This table covers 14 crystals of three elements. It shows the effective electron mass and minimum direct gap of each. The values were computed with PBE, using GPAW 26.7.0.

| crystal | structure | electron mass (mₑ) | minimum direct gap (eV) |
|---|---|---|---|
| Mg4HgTe5 | Imm2 | 0.16 | 1.41 |
| Ge3N2O3 | Cmc2_1 | 0.17 | 0.93 |
| Ag2SeBr6 | Fm-3m | 0.28 | 0.99 |
| BaSeS | Cc | 0.31 | 1.12 |
| RuOsAs4 | P2/m | 0.34 | 0.77 |
| Si3Ge3N8 | Imm2 | 0.37 | 2.10 |
| RbAgCl2 | P-3m1 | 0.38 | 2.59 |
| Si2GeC3 | P6_3mc | 0.44 | 3.22 |
| CaZrO3 | cubic perovskite | 0.53 | 3.64 |
| YH2Cl | P6/mmm | 0.65 | 1.25 |
| GeSeS | I2_12_12_1 | 0.80 | 1.88 |
| Ta2ZnO6 | P4_2/mnm | 0.96 | 2.87 |
| Ti3CO8 | P3m1 | 1.31 | 2.69 |
| NbAlO4 | I4_1/a | 1.80 | 3.04 |

The effective electron mass mostly grows with the minimum direct gap. A few crystals may break this pattern. Mg4HgTe5 and RuOsAs4 go against this tendency. Mg4HgTe5 has the larger minimum direct gap, 1.41 eV against 0.77 eV. Yet its effective electron mass is smaller, 0.16 mₑ against 0.34 mₑ. CaZrO3 and Ti3CO8 likewise go against the tendency. The minimum direct gap of CaZrO3 (3.64 eV) is larger than that of Ti3CO8 (2.69 eV). Even so, the effective electron mass of CaZrO3 (0.53 mₑ) is smaller than that of Ti3CO8 (1.31 mₑ). NbAlO4 has the largest effective electron mass in the table, at 1.80 mₑ. Mg4HgTe5 has the smallest, at 0.16 mₑ. Among the crystals here, 5 contain oxygen. For these, the effective electron mass averages 0.95 mₑ. For all others it averages 0.41 mₑ.